Computed mean nearest-neighbour distance, electronic permittivity, minimum optical phonon frequency and static permittivity for crystals of two elements

Listed below are the mean nearest-neighbour distance, electronic permittivity, minimum optical phonon frequency and static permittivity of 6 crystals of two elements, as calculated with RPBE+D3 using VASP.

| crystal | mean nearest-neighbour distance (Å) | electronic relative permittivity | min. optical phonon at Γ (cm⁻¹) | static relative permittivity |
|---|---|---|---|---|
| LiCl (NiAs type) | 2.5826 | 2.9 | 92.10 | 18.30 |
| CdCl2 (R-3m) | 2.6870 | 3.3 | 110.87 | 7.80 |
| LiBr (NiAs type) | 2.7594 | 3.3 | 68.69 | 17.37 |
| LiI (NiAs type) | 3.0049 | 4.1 | 53.59 | 18.38 |
| Li2Se (antifluorite) | 2.5625 | 4.3 | 286.75 | 7.78 |
| Li2Te (antifluorite) | 2.7903 | 5.0 | 254.36 | 8.38 |

With 286.75 cm⁻¹, Li2Se has the highest minimum optical phonon frequency of all crystals in the table, whereas the minimum optical phonon frequency of LiI is lowest, at 53.59 cm⁻¹. The minimum optical phonon frequencies and static permittivities in the table are broadly anticorrelated: crystals with a higher minimum optical phonon frequency mostly show a lower static permittivity. An exception to this trend is LiCl: its minimum optical phonon frequency is higher than that of LiBr (92.10 cm⁻¹ vs 68.69 cm⁻¹), yet its static permittivity is higher (18.30 vs 17.37). The minimum optical phonon frequency decreases steadily in the series LiCl 92.10 cm⁻¹, LiBr 68.69 cm⁻¹, LiI 53.59 cm⁻¹, where a single element is replaced by successively heavier members of its group.